Calculated mean nearest-neighbour distance and density in crystals of space group Cmmm that contain silver

This table covers 18 crystals of space group Cmmm that contain silver. For each crystal it gives mean nearest-neighbour distance and density, as calculated with PBE in Quantum ESPRESSO.

```
crystal    mean nearest-neighbour distance (Å)  density (g/cm³)
TaAg                                      2.76             13.5
MgAg3                                     2.90              8.0
AgW                                       2.70             14.4
Al3Ag                                     2.86              4.7
CoAg                                      2.66              9.4
ZnAg3                                     2.88              9.4
Ag3Au                                     2.91             12.1
CoCu2Ag                                   2.63              9.2
AlAg                                      2.75              6.5
Hf2Ag                                     3.02             12.5
Zr4ZnAg                                   2.99              7.1
AgMo                                      2.66             10.3
InAg2Sn                                   3.11              8.7
Ag3Pd                                     2.88             10.4
AgRe                                      2.71             15.0
NiAg7                                     2.85             10.0
NiAg3                                     2.82              9.9
LiTa2AgO6                                 2.09              7.8
```

The density ranges from 4.7 g/cm³ for Al3Ag to 15.0 g/cm³ for AgRe. In this table the density and the mean nearest-neighbour distance show no clear relation.